The table lists estimated Vickers hardness, Poisson's ratio and mean nearest-neighbour distance for 10 crystals that contain arsenic. All values were calculated with PET-OMAD-S in UPET 0.3.1.

```
crystal              estimated Vickers hardness (GPa)  Poisson's ratio  mean nearest-neighbour distance (Å)
Ga4AsP3 (P-43m)                                  6.31            0.261                                2.372
Ga2InBAs4 (Pm)                                   5.86            0.264                                2.293
Ga5InSbAs5 (P3m1)                                4.72            0.270                                2.474
Al7Sb4As3 (Cm)                                   4.67            0.267                                2.531
In8AsP7 (Fmm2)                                   4.67            0.290                                2.549
Al5In3Sb2As2P4 (Cm)                              4.58            0.292                                2.455
GaIn5As6 (P31m)                                  3.85            0.297                                2.560
In4SbAs2P (Pmm2)                                 3.56            0.303                                2.617
In3SbAsP (Imm2)                                  3.42            0.310                                2.637
In4Sb3As (P-43m)                                 3.12            0.294                                2.727
```

For mean nearest-neighbour distance, the top value is 2.727 Å, for In4Sb3As. The bottom value is 2.293 Å, for Ga2InBAs4. There is a tendency here. Crystals with a larger mean nearest-neighbour distance usually have a lower estimated Vickers hardness. An example that breaks the trend is Al7Sb4As3, whose mean nearest-neighbour distance of 2.531 Å is larger than the 2.455 Å of Al5In3Sb2As2P4, but whose estimated Vickers hardness of 4.67 GPa is higher than the 4.58 GPa of Al5In3Sb2As2P4.